Calculated density of states near the Fermi level and Fermi velocity of 9 crystals of two elements (r2SCAN, VASP 6.6.1). Geometries come from a prior relaxation with r2SCAN+rVV10. The mean atomic mass column comes from the formula alone.

```
crystal  structure  DOS within 0.2 eV of the Fermi level (states/eV per atom)  mean atomic mass (u)  mean Fermi velocity (×10⁵ m/s)
MoS2          R-3m                                                      0.450                  53.4                            3.58
NiSe        P4/nmm                                                      1.288                  68.8                            2.93
CuSe        P4/nmm                                                      0.676                  71.3                            4.52
AuO2          R-3m                                                      0.731                  76.3                            2.43
AuO2          Fmmm                                                      0.758                  76.3                            2.52
VTe2     CdI2 type                                                      0.724                 102.0                            2.46
HgS      rock salt                                                      0.427                 116.3                            5.36
PtTe2    CdI2 type                                                      0.389                 150.1                            5.51
PtTe          R-3m                                                      0.440                 161.3                            8.32
```

The density of states near the Fermi level is highest for NiSe (1.288 states/eV per atom) and lowest for PtTe2 (0.389 states/eV per atom). A higher density of states near the Fermi level tends to go with a lower Fermi velocity, with some exceptions. Compared with AuO2 (R-3m), NiSe has the higher density of states near the Fermi level (1.288 states/eV per atom against 0.731 states/eV per atom), yet its Fermi velocity of 2.93 ×10⁵ m/s is higher than the 2.43 ×10⁵ m/s of AuO2 (R-3m).